# Data for crystals of space group Pnma: maximum atomic spin moments

The following table contains calculated values of the maximum atomic spin moments for 10 crystals of space group Pnma. The calculations were carried out in VASP 6.6.1 with r2SCAN. The crystal structures had been relaxed with PBE+U before these calculations. It should be noted that the mean atomic mass is taken from the formula rather than from the calculations.

| crystal | max. spin moment of an atom (μB) | mean atomic mass (u) |
|---|---|---|
| RbVO2F2 | 0.00 | 34.40 |
| CaNiSnO4 | 1.66 | 40.21 |
| V2TlO4 | 1.87 | 52.89 |
| CrAgSiO4 | 2.89 | 35.99 |
| CrAuSiO4 | 2.89 | 48.72 |
| CrCuSiO4 | 3.00 | 29.66 |
| CaFeSiO4 | 3.65 | 26.86 |
| FeSO4 | 3.68 | 25.32 |
| LiCrAsO4 | 3.69 | 28.26 |
| NaMn2O4 | 3.70 | 28.12 |

- The smallest maximum atomic spin moment is obtained for RbVO2F2, with 0.00 μB, and the largest for NaMn2O4, with 3.70 μB.
- For most entries, a higher mean atomic mass is accompanied by a smaller maximum atomic spin moment.
- An exception is found in CrAuSiO4 and RbVO2F2: CrAuSiO4 has the higher mean atomic mass of the two (48.72 u against 34.40 u), yet its maximum atomic spin moment is larger than that of RbVO2F2 (2.89 μB against 0.00 μB).
- Similarly, the tendency is not reproduced in the comparison of LiCrAsO4 with CaFeSiO4. Of the two, LiCrAsO4 has the higher mean atomic mass (28.26 u, compared with 26.86 u for CaFeSiO4), while its maximum atomic spin moment (3.69 μB) is larger than that of CaFeSiO4 (3.65 μB).

No statement on whether all of these crystals can be made follows from calculations of this kind, and some of them exist only on paper.